Calculated values (PBE, VASP 6.6.1) of the formation energy, volume per atom and density are tabulated for 15 crystals of four elements.

```
crystal               formation energy (eV/atom)  volume per atom (Å³)  density (g/cm³)
HfNbWC3 (P3m1)                             -0.51                  11.3             12.0
Lu2ScAlO6 (R3)                             -3.41                  11.8              7.3
BaGe2PbO6 (P4/mmm)                         -1.68                  12.2              8.0
LuYTa2O8 (C2)                              -3.29                  12.3              8.5
Ca2Ir2SO5 (Cm)                             -1.47                  12.8              7.5
LiAgSi2B2 (P-3m1)                           0.14                  13.6              3.9
Ba2CoNiO5 (P4/mmm)                         -1.69                  13.7              6.4
La2LuScO6 (P4/mmm)                         -3.28                  14.3              6.9
ZrTiTa2Si4 (Pmmm)                          -0.37                  16.1              7.9
ZnCdSeS (I2_12_12_1)                       -0.68                  24.7              4.9
SbAsTe2Se (Imm2)                            0.04                  28.1              6.3
GaInSbP (I-4m2)                            -0.15                  28.2              5.0
Mg2CdHgSe4 (Pmm2)                          -0.82                  28.5              4.9
Cd4Te2SeS (R3m)                            -0.51                  31.9              5.3
HfSi2GeS8 (P3m1)                           -0.29                  42.3              1.8
```

The density ranges from 1.8 g/cm³ for HfSi2GeS8 to 12.0 g/cm³ for HfNbWC3. As a rule, the volume per atom falls as the density rises in this table.

Against the tendency, the volume per atom of SbAsTe2Se is larger than that of LiAgSi2B2 (28.1 Å³ against 13.6 Å³), although SbAsTe2Se has the higher density (6.3 g/cm³ against 3.9 g/cm³). The mean atomic mass of SbAsTe2Se is 106.17 u, that of LiAgSi2B2 is 32.10 u. Since density is this mass divided by the volume per atom, the heavier atoms of SbAsTe2Se make it the denser crystal, although its volume per atom is larger. A mean density of 4.5 g/cm³ is found for the 3 crystals that contain silicon, against 6.9 g/cm³ for the rest. For Ba2CoNiO5 and SbAsTe2Se, the densities nearly coincide at 6.4 g/cm³ and 6.3 g/cm³, whereas the volume per atom is 13.7 Å³ for Ba2CoNiO5 and 28.1 Å³ for SbAsTe2Se.